## Calculated Fermi velocity and density of states near the Fermi level of crystals of three elements

The table lists the Fermi velocity and density of states near the Fermi level of 9 crystals of three elements, as calculated with SCAN in VASP. The calculations were done on structures that had previously been relaxed with PBE. Mean atomic masses are taken from the formulas and are not results of the calculations.

```
crystal,mean Fermi velocity (×10⁵ m/s),mean atomic mass (u),DOS within 0.2 eV of the Fermi level (states/eV per atom)
NbCdSb2 (P3m1),2.549,112,0.87
Ta2GeC (P-4m2),3.183,112,0.57
Co2PdPt (P4/mmm),3.990,105,0.79
InCuAg2 (P3m1),10.831,99,0.25
HfTaC2 (P-6m2),6.478,96,0.27
Fe2CoPd (P4/mmm),4.652,69,0.44
ZrNbN2 (P-6m2),4.238,53,0.38
TiAl2Rh (R-3m),3.139,51,0.94
ZrTiC (R3m),3.278,50,0.57
```

For TiAl2Rh, a density of states near the Fermi level of 0.94 states/eV per atom is calculated, which is the highest in the table. The lowest density of states near the Fermi level is that of InCuAg2, 0.25 states/eV per atom. Fermi velocity and density of states near the Fermi level tend to run in opposite directions: where the Fermi velocity is higher, the density of states near the Fermi level is mostly lower. An exception is found for Co2PdPt and Ta2GeC: the Fermi velocity of Co2PdPt is higher (3.990 ×10⁵ m/s against 3.183 ×10⁵ m/s), yet its density of states near the Fermi level is higher (0.79 states/eV per atom against 0.57 states/eV per atom). A nearly equal Fermi velocity (3.183 ×10⁵ m/s and 3.139 ×10⁵ m/s) does not imply a similar density of states near the Fermi level, as is seen for Ta2GeC and TiAl2Rh, with 0.57 states/eV per atom and 0.94 states/eV per atom.